The band gap, effective electron mass and formation energy tabulated here were calculated for 12 crystals of space group P-6m2 that contain oxygen. The calculations used PBE and were run in VASP. Unlike the other columns, the mean atomic mass is taken from the formula rather than from the calculations.

```
crystal    band gap (eV)  electron mass (mₑ)  mean atomic mass (u)  formation energy (eV/atom)
SiCO4              5.613                 0.6                  17.3                     -1.6414
La2YAlO6           3.446                 0.5                  49.0                     -3.3029
La2ScGaO6          3.057                 0.6                  48.8                     -3.0479
Y2GaInO6           2.170                 0.4                  45.8                     -2.6456
Al2GaInO6          1.858                 0.3                  33.5                     -1.9977
ScAlAg2O4          1.552                 0.5                  44.0                     -2.0760
AlGaAg2O4          0.905                 0.4                  47.1                     -1.5997
AlInAg2O4          0.536                 0.4                  52.7                     -1.4276
MgHfIn2O6          0.359                 0.7                  52.8                     -2.1755
Na2SeO             0.348                 0.5                  35.2                     -0.8116
Na2CdSnO4          0.318                 0.1                  42.6                     -1.3559
GaInCu2O4          0.315                 0.5                  47.0                     -1.1855
```

- Crystals with a higher formation energy tend, on the whole, to have a smaller band gap.
- One departure from the trend involves SiCO4 and Y2GaInO6. The formation energy is -1.6414 eV/atom for SiCO4 and -2.6456 eV/atom for Y2GaInO6, whereas the band gap is 5.613 eV and 2.170 eV respectively, so the band gap of SiCO4 is larger despite its higher formation energy.
- The band gap ranges from 0.315 eV for GaInCu2O4 up to 5.613 eV for SiCO4.

Band gaps calculated with PBE are usually smaller than measured ones.